The density of states near the Fermi level, maximum atomic spin moment and lattice parameter a listed here for 14 crystals of space group P3m1 are calculated values (rev-vdW-DF2, VASP).

```
crystal     DOS within 0.2 eV of the Fermi level (states/eV per atom)  max. spin moment of an atom (μB)   a (Å)
MnIn2GeTe5                                                        0.4                               3.9  4.1921
InFeTeSe                                                          0.8                               2.4  4.1724
VSbS3                                                             0.3                               1.9  3.8193
HfReTe4                                                           0.6                               0.9  3.8164
CoNiSbI                                                           0.8                               1.7  3.7411
ZrReSnSe6                                                         0.4                               0.8  3.7141
ZrVPtSe6                                                          0.4                               1.4  3.6725
HfVPtSe6                                                          0.4                               1.4  3.6633
TiVPtSe6                                                          0.4                               1.3  3.5853
VMoTe2Se2                                                         0.3                               0.8  3.4352
TiSnPbC                                                           0.8                               0.9  3.4313
VMoSe3S                                                           0.3                               0.8  3.2710
VCrSe2S2                                                          0.4                               0.6  3.1744
TiSi3SnC3                                                         0.4                               0.2  3.1012
```

MnIn2GeTe5 has the largest maximum atomic spin moment in the table (3.9 μB), and TiSi3SnC3 has the smallest maximum atomic spin moment (0.2 μB). A larger maximum atomic spin moment generally goes with a larger lattice parameter a here, though not in every case.

The tendency fails for ZrVPtSe6 compared with HfReTe4. Its maximum atomic spin moment is larger (1.4 μB against 0.9 μB), but its lattice parameter a is smaller (3.6725 Å against 3.8164 Å). Compared with ZrReSnSe6, TiVPtSe6 too combines a larger maximum atomic spin moment (1.3 μB against 0.8 μB) with a smaller lattice parameter a (3.5853 Å against 3.7141 Å). Averaged over the 3 crystals that contain tin, the maximum atomic spin moment is 0.6 μB, against 1.6 μB for the rest.